### Calculated values of band gap, reflectance at 589 nm and mean nearest-neighbour distance, crystals of four elements

Below are the band gap, reflectance at 589 nm and mean nearest-neighbour distance of 7 crystals of four elements. All values come from PBEsol calculations run in VASP.

| crystal | band gap (eV) | reflectance at 589 nm (%) | mean nearest-neighbour distance (Å) |
|---|---|---|---|
| BaHfN2O8 (P-3m1) | 3.1 | 10.41 | 1.54 |
| Ag4TeSeS4 (Cm) | 0.0 | 52.61 | 2.61 |
| GaCd2AgO4 (Ama2) | 0.0 | 13.76 | 1.99 |
| CuBSeS (I2_12_12_1) | 1.5 | 32.46 | 2.05 |
| CaAg2SiS4 (I222) | 0.4 | 28.22 | 2.32 |
| CuSeCN (P6_3mc) | 1.8 | 21.11 | 1.51 |
| ZnBePb2As4 (I-42m) | 0.0 | 42.40 | 2.40 |

The mean nearest-neighbour distance mostly increases along with the reflectance at 589 nm, with some exceptions. The tendency does not hold for CuBSeS and CaAg2SiS4. Although CuBSeS has a higher reflectance at 589 nm (32.46 % against 28.22 %), its mean nearest-neighbour distance is smaller (2.05 Å against 2.32 Å).